Calculated defect formation energy and maximum shift of a host atom for point defects in crystals that contain arsenic

The table below lists defect formation energy and maximum shift of a host atom for 10 point defects in crystals that contain arsenic. All values are calculated, using SevenNet-0 in SevenNet.

| crystal | crystal structure | defect | defect formation energy (eV) | max. shift of a host atom (Å) |
|---|---|---|---|---|
| Ga3B2As5 | R3m | B-on-As antisite (site 4 of 5), cell of 30 atoms | 2.6 | 0.373 |
| GaAlAs2 | P3m1 | As vacancy (site 2 of 6), cell of 35 atoms | 2.6 | 0.364 |
| Nb2AsP | Imm2 | As vacancy, +2% biaxial strain in the (001) plane, cell of 35 atoms | 2.5 | 0.075 |
| AlGa4As5 | I-4 | Al vacancy, cell of 39 atoms | 2.3 | 0.269 |
| Al10Sb5As4P | P1 | Al interstitial, cell of 41 atoms | 1.5 | 0.140 |
| Ga4In2Sb5As | Pm | Ga vacancy (site 3 of 4), cell of 23 atoms | 1.4 | 1.898 |
| Ta2AsP | Imm2 | Ta vacancy (next to 4 As and 2 P), cell of 35 atoms | 1.3 | 0.082 |
| Ba2As2Se5 | P2_1 | As vacancy (site 1 of 4), cell of 35 atoms | 0.9 | 0.865 |
| In4SbAs2P | P3m1 | Sb-on-As antisite (site 1 of 2), cell of 32 atoms | 0.4 | 0.146 |
| Na3As | P6_3/mmc | H interstitial, cell of 25 atoms | 0.1 | 0.653 |

The 4 crystals that contain gallium have a mean defect formation energy of 2.2 eV. The others average 1.1 eV. Sorting by defect formation energy doesn't put the maximum shifts of a host atom in any clear order. All defects here are neutral, and the energies refer to exchange of atoms with the pure elements.